Crystals with the cubic perovskite structure: maximum atomic spin moment and lattice parameter a

Here we give calculated maximum atomic spin moment and lattice parameter a for 13 crystals with the cubic perovskite structure. All values come from PBE runs in VASP.

| crystal | max. spin moment of an atom (μB) | a (Å) |
|---|---|---|
| YFeTe3 | 2.302 | 5.1616 |
| ScFeTe3 | 2.170 | 5.1191 |
| RbFeF3 | 3.583 | 4.2162 |
| NaMnF3 | 4.575 | 4.1908 |
| CaNiF3 | 1.176 | 4.1155 |
| RuBiO3 | 0.793 | 3.9806 |
| EuTiO3 | 6.496 | 3.9277 |
| NdGaO3 | 2.881 | 3.8782 |
| NdFeO3 | 3.048 | 3.8281 |
| CaVO3 | 0.000 | 3.8039 |
| NdCoO3 | 2.917 | 3.7931 |
| NdNiO3 | 2.860 | 3.7883 |
| NdAlO3 | 2.858 | 3.7615 |

In this set, the lattice parameter a is largest for YFeTe3 (5.1616 Å) and smallest for NdAlO3 (3.7615 Å). Comparing maximum atomic spin moment with lattice parameter a across the table reveals no clear pattern. Averaged over the 8 entries that contain oxygen, the lattice parameter a is 3.8452 Å. For the rest it is 4.5606 Å.